Calculated mean nearest-neighbour distance, density of states near the Fermi level, surface energy and band gap of 12 films with (11-20) faces are collected in the table. All values were obtained with PBEsol in the unnamed code.

| crystal | crystal structure | film | mean nearest-neighbour distance (Å) | DOS within 0.2 eV of the Fermi level (states/eV per atom) | surface energy (J/m²) | band gap (eV) |
|---|---|---|---|---|---|---|
| Ge3Pb(11-20) | P3m1 | 10.5 Å | 2.574 | 0.32 | 0.6 | 0.0 |
| Ni2SbAs(11-20) | P-6m2 | 5.6 Å | 2.393 | 0.69 | 1.2 | 0.0 |
| Ta2C(11-20) | R-3m | 4.6 Å | 2.087 | 0.77 | 3.5 | 0.0 |
| TaNb2N3(11-20) | P-6m2 | 7.3 Å | 2.127 | 0.55 | 3.3 | 0.0 |
| Cu4Ag3Pt(11-20) | R3m | 5.4 Å | 2.532 | 0.39 | 1.5 | 0.0 |
| CoRu3Mo3(11-20) | R3m | 5.4 Å | 2.512 | 1.24 | 2.8 | 0.0 |
| Hf4BiAsP2(11-20) | P-6m2 | 7.5 Å | 2.557 | 0.56 | 1.8 | 0.0 |
| Li4InAg2Bi(11-20) | R3m | 11.6 Å | 2.730 | 0.29 | 0.7 | 0.0 |
| Ni6Pt(11-20) | R-3m | 6.4 Å | 2.372 | 1.73 | 2.4 | 0.0 |
| FeCo5(11-20) | P-6m2 | 6.1 Å | 2.373 | 0.95 | 2.8 | 0.0 |
| NbGe2(11-20) | P6_222 | 8.2 Å | 2.621 | 0.53 | 1.9 | 0.0 |
| CoAg(11-20) | WC type | 5.3 Å | 2.403 | 1.06 | 1.4 | 0.0 |

Crystals with a higher surface energy tend to have a smaller mean nearest-neighbour distance. NbGe2(11-20) departs from this trend. Its surface energy is higher than that of Ni2SbAs(11-20) (1.9 J/m² against 1.2 J/m²), yet its mean nearest-neighbour distance is larger (2.621 Å against 2.393 Å). The surface energy is highest for Ta2C(11-20) (3.5 J/m²) and lowest for Ge3Pb(11-20) (0.6 J/m²). Separating the 3 crystals that contain silver from the rest gives a mean surface energy of 1.2 J/m² for this group and 2.3 J/m² for the remainder.